## Crystals of space group P-4m2 and their minimum direct gap, formation energy and mean nearest-neighbour distance

Calculated values of minimum direct gap, formation energy and mean nearest-neighbour distance are reported here for 10 crystals of space group P-4m2. They were obtained with VASP at the r2SCAN level.

| crystal | minimum direct gap (eV) | formation energy (eV/atom) | mean nearest-neighbour distance (Å) |
|---|---|---|---|
| Mg4Te3Se | 2.78 | −1.1469 | 2.72 |
| Al2BiAs | 0.57 | −0.2524 | 2.56 |
| Al2SbAs | 1.05 | −0.4052 | 2.54 |
| SiGe3 | 0.89 | 0.0104 | 2.42 |
| Si3Ge | 0.86 | 0.0138 | 2.37 |
| NbBiO4 | 0.93 | −2.0088 | 2.14 |
| ZrHf3O8 | 4.96 | −3.8522 | 2.06 |
| Sc2AlInN4 | 2.18 | −1.3032 | 2.05 |
| Ga3BP2N2 | 0.53 | −0.3966 | 1.99 |
| SnC3 | 0.75 | 1.4732 | 1.81 |

The formation energy ranges from −3.8522 eV/atom for ZrHf3O8 to 1.4732 eV/atom for SnC3. In most cases, a crystal whose formation energy is higher has a minimum direct gap that is smaller. The trend does not hold for Si3Ge and Ga3BP2N2. The formation energy is higher for Si3Ge (0.0138 eV/atom) than for Ga3BP2N2 (−0.3966 eV/atom), but the minimum direct gap of Si3Ge, 0.86 eV, is larger than the 0.53 eV of Ga3BP2N2.